For 9 crystals of three elements, the mean nearest-neighbour distance and Poisson's ratio were calculated with PBEsol in GPAW, and the results are collected in the table.

<table>
<tr><th>crystal</th><th>structure</th><th>mean nearest-neighbour distance (Å)</th><th>Poisson's ratio</th></tr>
<tr><td>Y4P2Se3</td><td>P-6m2</td><td>2.78</td><td>0.361</td></tr>
<tr><td>ZrWC2</td><td>P-6m2</td><td>2.23</td><td>0.294</td></tr>
<tr><td>AlIn3P4</td><td>P-43m</td><td>2.44</td><td>0.291</td></tr>
<tr><td>Al4CoOs3</td><td>Im-3m</td><td>2.57</td><td>0.286</td></tr>
<tr><td>ScAlAs2</td><td>P4/mmm</td><td>2.66</td><td>0.283</td></tr>
<tr><td>ZnBeS2</td><td>P6_3mc</td><td>2.16</td><td>0.280</td></tr>
<tr><td>LiAsSe2</td><td>P4/mmm</td><td>2.63</td><td>0.276</td></tr>
<tr><td>Pb6SeS5</td><td>P-3m1</td><td>2.96</td><td>0.264</td></tr>
<tr><td>TaVC2</td><td>P4/mmm</td><td>2.15</td><td>0.220</td></tr>
</table>

No consistent pattern links the Poisson's ratio to the mean nearest-neighbour distance in these data. For ZnBeS2 the Poisson's ratio is 0.280 and for LiAsSe2 it is 0.276, almost the same. Their mean nearest-neighbour distance, at 2.16 Å and 2.63 Å, is clearly different.